The table holds calculated maximum zone-centre phonon frequency without LO shift and volume per atom for 17 crystals of space group Cm that contain phosphorus. The method was PET-OMat-S, and the program was UPET.

```
crystal      max. phonon at Γ, no LO shift (cm⁻¹)  volume per atom (Å³)
Al5In2Sb5P2                                380.95                28.654
Al2In3As4P                                 394.82                26.324
Ga2In2SbP3                                 331.41                25.729
Al2In3As2P3                                405.61                25.057
Ga4SbAsP2                                  344.53                23.682
In5BP6                                     552.45                23.278
Al5In3P8                                   436.85                22.752
Al3GaIn2P6                                 432.94                22.607
Al5As2P3                                   423.73                21.878
Ga8SbP7                                    362.36                21.877
AlGa4InP6                                  409.11                21.749
Al4In2P5N                                  510.46                20.633
Al2GaP2N                                   615.12                16.889
TaNb2P3                                    405.70                16.076
Al3Ga3P2N4                                 628.45                13.847
Al3B3P2N4                                 1176.39                10.918
B5P4N                                      891.77                10.498
```

The maximum zone-centre phonon frequency without LO shift ranges from 331.41 cm⁻¹ for Ga2In2SbP3 to 1176.39 cm⁻¹ for Al3B3P2N4. The maximum zone-centre phonon frequency without LO shift and the volume per atom mostly move in opposite ways. A crystal with a higher maximum zone-centre phonon frequency without LO shift usually has a smaller volume per atom. The trend has exceptions. One is In5BP6. Its maximum zone-centre phonon frequency without LO shift is 552.45 cm⁻¹, above the 405.70 cm⁻¹ of TaNb2P3. But its volume per atom, 23.278 Å³, is larger than the 16.076 Å³ of TaNb2P3. Al2In3As4P and Ga4SbAsP2 give a second exception. Al2In3As4P has the higher maximum zone-centre phonon frequency without LO shift, 394.82 cm⁻¹ against 344.53 cm⁻¹. Yet its volume per atom is larger, at 26.324 Å³ against 23.682 Å³ for Ga4SbAsP2. 3 crystals in the table contain boron. Their mean maximum zone-centre phonon frequency without LO shift is 873.54 cm⁻¹. The other crystals have a mean maximum zone-centre phonon frequency without LO shift of 434.43 cm⁻¹. Al2In3As2P3 and TaNb2P3 have nearly the same maximum zone-centre phonon frequency without LO shift, 405.61 cm⁻¹ and 405.70 cm⁻¹. Their volume per atom differs clearly: 25.057 Å³ against 16.076 Å³.